The following table gives calculated values of minimum optical phonon frequency and maximum zone-centre phonon frequency without LO shift for 11 crystals of space group Pmmm. All calculations used PET-OMat-S and were run in UPET.

```json
[
  {"crystal": "TiAl3Ru2", "min. optical phonon at Γ (cm⁻¹)": -113.24, "max. phonon at Γ, no LO shift (cm⁻¹)": 380.8},
  {"crystal": "ZrTa2NbSi4", "min. optical phonon at Γ (cm⁻¹)": -69.16, "max. phonon at Γ, no LO shift (cm⁻¹)": 380.8},
  {"crystal": "Rb2Sr2I3Cl3", "min. optical phonon at Γ (cm⁻¹)": -39.01, "max. phonon at Γ, no LO shift (cm⁻¹)": 239.6},
  {"crystal": "Sc4AlInFe2", "min. optical phonon at Γ (cm⁻¹)": 70.51, "max. phonon at Γ, no LO shift (cm⁻¹)": 308.1},
  {"crystal": "MnFe2Ni7Pt2", "min. optical phonon at Γ (cm⁻¹)": 83.41, "max. phonon at Γ, no LO shift (cm⁻¹)": 264.3},
  {"crystal": "Nb2GaRh", "min. optical phonon at Γ (cm⁻¹)": 94.53, "max. phonon at Γ, no LO shift (cm⁻¹)": 247.3},
  {"crystal": "CoNi8Ru3", "min. optical phonon at Γ (cm⁻¹)": 100.23, "max. phonon at Γ, no LO shift (cm⁻¹)": 245.3},
  {"crystal": "FeCo2Pd", "min. optical phonon at Γ (cm⁻¹)": 119.37, "max. phonon at Γ, no LO shift (cm⁻¹)": 232.0},
  {"crystal": "Al4CoNi2Ir", "min. optical phonon at Γ (cm⁻¹)": 127.24, "max. phonon at Γ, no LO shift (cm⁻¹)": 420.5},
  {"crystal": "Zr2TiMoB8", "min. optical phonon at Γ (cm⁻¹)": 174.98, "max. phonon at Γ, no LO shift (cm⁻¹)": 790.1},
  {"crystal": "MnFeCoNi", "min. optical phonon at Γ (cm⁻¹)": 194.11, "max. phonon at Γ, no LO shift (cm⁻¹)": 286.1}
]
```

No clear trend connects the minimum optical phonon frequency with the maximum zone-centre phonon frequency without LO shift for these crystals. The minimum optical phonon frequency is highest for MnFeCoNi and lowest for TiAl3Ru2, at 194.11 cm⁻¹ and -113.24 cm⁻¹ respectively. Of the crystals in the table, 4 contain cobalt. Their mean minimum optical phonon frequency is 135.24 cm⁻¹, against 28.86 cm⁻¹ for the others.

The table of phonon frequencies should be read with one convention in mind: a negative value marks an imaginary frequency. Where such a value occurs, the structure is not stable in this form.